**A look at Poisson's ratio and formation energy across crystals of space group Cm that contain arsenic**

So what's in the table: 9 crystals of space group Cm that contain arsenic, with Poisson's ratio and formation energy for each, worked out using PET-MAD-S 1.6 in UPET.

```
crystal        Poisson's ratio  formation energy (eV/atom)
Ga3In3SbAs5             0.2678                      -0.352
Al6GaSbAs6              0.2538                      -0.525
Ga2InAsN2               0.2924                      -0.261
Al2Ga3InAs4N2           0.2603                      -0.464
Al5InSbAs3P2            0.2615                      -0.510
Al5In2AsP6              0.2652                      -0.605
Ga7AsP6                 0.2380                      -0.506
GaIn2As2P               0.2762                      -0.397
Al2InBi2As              0.2688                      -0.160
```

Al2InBi2As has the highest formation energy here, -0.160 eV/atom. At the other end is Al5In2AsP6, with -0.605 eV/atom. In most cases, a crystal with a higher Poisson's ratio also has a higher formation energy. One exception is Al5In2AsP6 against Ga7AsP6: Al5In2AsP6 has the higher Poisson's ratio (0.2652 versus 0.2380), but its formation energy is lower, -0.605 eV/atom versus -0.506 eV/atom. The 4 crystals that contain phosphorus have a mean formation energy of -0.504 eV/atom, the rest -0.352 eV/atom. The Poisson's ratio of Ga3In3SbAs5 is 0.2678, that of Al2InBi2As is 0.2688, so hardly any difference. Their formation energy, though, is -0.352 eV/atom versus -0.160 eV/atom.